Substitution energy, change in volume per atom and distance to the site's neighbours for a set of point defects in crystals that contain tin

The values of substitution energy, change in volume per atom and distance to the site's neighbours in this table are calculated, not measured. They come from PET-MAD-S 1.6 runs in UPET 0.3.1 for 8 point defects in crystals that contain tin.

```
crystal    crystal structure                                                             defect  substitution energy (eV)  change in volume (%)  mean distance to neighbours (Å)
Sn                   diamond                                          C-doped, cell of 32 atoms                      3.03                 -5.04                           2.2851
SiGeSn                  P3m1                                         Bi-doped, cell of 24 atoms                      0.88                  3.06                           2.8063
Si7Ge4Sn                  Cm                                         Sb-doped, cell of 24 atoms                      0.73                  2.14                           2.6384
Ge3Sn                    R3m                                         In-doped, cell of 28 atoms                      0.56                  1.46                           2.6806
SiGe2SnO8               C2/m                                         Ga-doped, cell of 48 atoms                      0.38                 -0.92                           1.9647
In2Ag3Sn              P4/mmm                                         Cd-doped, cell of 24 atoms                     -0.09                 -0.68                           3.0379
SiGeSn2                 P3m1                                          P-doped, cell of 32 atoms                     -0.12                  0.17                           2.6046
Si3Ge4Sn                Amm2  Ga-doped, −2% biaxial strain in the (001) plane, cell of 32 atoms                     -0.62                 -0.97                           2.4086
```

The change in volume per atom ranges from -5.04 % for C-doped Sn to 3.06 % for Bi-doped SiGeSn. Sorting by change in volume per atom roughly sorts by distance to the site's neighbours in the same direction. The match is not exact.

Sb-doped Si7Ge4Sn and Cd-doped In2Ag3Sn do not fit the tendency. The change in volume per atom is 2.14 % for Sb-doped Si7Ge4Sn and -0.68 % for Cd-doped In2Ag3Sn. The distance to the site's neighbours is 2.6384 Å for Sb-doped Si7Ge4Sn and 3.0379 Å for Cd-doped In2Ag3Sn, so the distance to the site's neighbours of Sb-doped Si7Ge4Sn is smaller. Averaged over the 5 crystals that contain silicon, the change in volume per atom is 0.70 %. Averaged over all others, it is -1.42 %.

The defects are neutral. Their energies are for atoms exchanged with the pure elements.